This table gives mean nearest-neighbour distance and density for 14 crystals that contain iridium. They were computed in CP2K at the PBEsol level. The mean atomic mass is not a calculated result but follows from the formula.

| crystal | structure | mean atomic mass (u) | mean nearest-neighbour distance (Å) | density (g/cm³) |
|---|---|---|---|---|
| LuIr | CsCl type | 183.59 | 2.866 | 16.82 |
| TaNbIr6 | P-6m2 | 178.40 | 2.722 | 20.28 |
| NiPtIr2 | P3m1 | 159.55 | 2.594 | 19.51 |
| Ir2Se3 | Pbcn | 124.27 | 2.459 | 11.25 |
| IrRuGe | P6_3/mmc | 121.97 | 2.538 | 14.35 |
| NiIrGe | P4/nmm | 107.85 | 2.404 | 13.47 |
| NiIrSi2 | Pmn2_1 | 76.77 | 2.350 | 9.64 |
| BaIrO3 | cubic perovskite | 75.51 | 2.179 | 9.61 |
| Al4Ni2IrRu | Pmm2 | 64.83 | 2.509 | 8.50 |
| Ni2IrMoSi4 | Pm | 64.74 | 2.378 | 8.21 |
| CoIrSi4 | P4/mmm | 60.58 | 2.339 | 7.23 |
| CoIrRu2Si8 | R-3m | 56.50 | 2.385 | 6.49 |
| Ti4Ni3IrSi4 | Pm | 56.01 | 2.400 | 7.01 |
| Ni6PdIrSi8 | Pm | 54.72 | 2.299 | 7.21 |

The mean atomic mass and the mean nearest-neighbour distance tend to rise together: a higher mean atomic mass usually goes with a larger mean nearest-neighbour distance. BaIrO3 departs from this pattern relative to Ti4Ni3IrSi4. Its mean atomic mass is higher, 75.51 u against 56.01 u, while its mean nearest-neighbour distance is smaller, 2.179 Å against 2.400 Å. The largest mean nearest-neighbour distance in the table belongs to LuIr, at 2.866 Å, and the smallest to BaIrO3, at 2.179 Å.